I calculated the densities of states near the Fermi level of 12 crystals that contain nickel with PBE in FLEUR MaX-R8.1. The results are in the table. Structure relaxation was done earlier, with PBEsol. The mean atomic mass in the table is not a calculated result. It follows from the formula.

| crystal | structure | DOS within 0.2 eV of the Fermi level (states/eV per atom) | mean atomic mass (u) |
|---|---|---|---|
| CoNiS2 | P-3m1 | 0.85 | 45.4 |
| MnAlNi2 | Heusler | 0.67 | 49.8 |
| Al4Ni3Cu2Ru | P3m1 | 0.49 | 51.2 |
| Mn2NiSe2S | P3m1 | 0.43 | 59.8 |
| Ni2Cu3 | R-3m | 0.92 | 61.6 |
| Al3CoNiPt | P4mm | 0.47 | 65.6 |
| ZrNi3 | P6_3/mmc | 0.27 | 66.8 |
| Al2NiCu2Ag3 | Amm2 | 0.35 | 70.4 |
| MnNi2Sn | Heusler | 0.66 | 72.8 |
| Mn2CoNi4Pt | Pmm2 | 1.14 | 74.8 |
| FeCo3Ni3Pt | P-4m2 | 0.99 | 75.5 |
| In2NiAuPd2 | P3m1 | 0.43 | 116.4 |

The density of states near the Fermi level is highest for Mn2CoNi4Pt (1.14 states/eV per atom) and lowest for ZrNi3 (0.27 states/eV per atom). For this set, the mean atomic mass and the density of states near the Fermi level appear unrelated. The 4 crystals that contain cobalt have a mean density of states near the Fermi level of 0.86 states/eV per atom. For the others the mean is 0.53 states/eV per atom.